### Table of electron affinity, minimum direct gap and ionisation energy: films that contain zirconium

For 7 films that contain zirconium I calculated the electron affinity, minimum direct gap and ionisation energy with SCAN, using VASP 6.6.1. The results are in the table. Before these calculations I had relaxed all crystal structures with PBEsol.

| crystal | crystal structure | film | electron affinity (eV) | minimum direct gap (eV) | ionisation energy (eV) |
|---|---|---|---|---|---|
| Zr3S2O4(100) | – | 8 Å, S at the surface | 5.190 | 2.192 | 6.9 |
| Zr3Se2O4(001) | – | 8 Å, Se at the surface | 5.049 | 1.178 | 6.2 |
| Cs2ZrI6(111) | Fm-3m | 6.7 Å | 3.641 | 2.349 | 6.0 |
| ZrGeO4(001) | I4_1/a | 10.5 Å | 3.507 | 4.452 | 7.9 |
| ZrHfO4(010) | Pc | 15.1 Å | 3.480 | 3.973 | 7.4 |
| ZrSiC2(11-20) | R3m | 9.9 Å | 2.693 | 1.086 | 3.7 |
| ZrO2(001) | I4_1/amd | 8.0 Å | 2.403 | 3.911 | 6.2 |

Sorting by ionisation energy roughly sorts by minimum direct gap too, since higher ionisation energies tend to come with larger minimum direct gaps. I note Zr3S2O4(100) against ZrO2(001) as an exception: the ionisation energy is 6.9 eV vs. 6.2 eV, so the ionisation energy of Zr3S2O4(100) is higher, while its minimum direct gap, 2.192 eV, is smaller than the 3.911 eV I get for ZrO2(001). ZrGeO4(001) has the largest minimum direct gap in the table, 4.452 eV, and ZrSiC2(11-20) has the smallest minimum direct gap, 1.086 eV.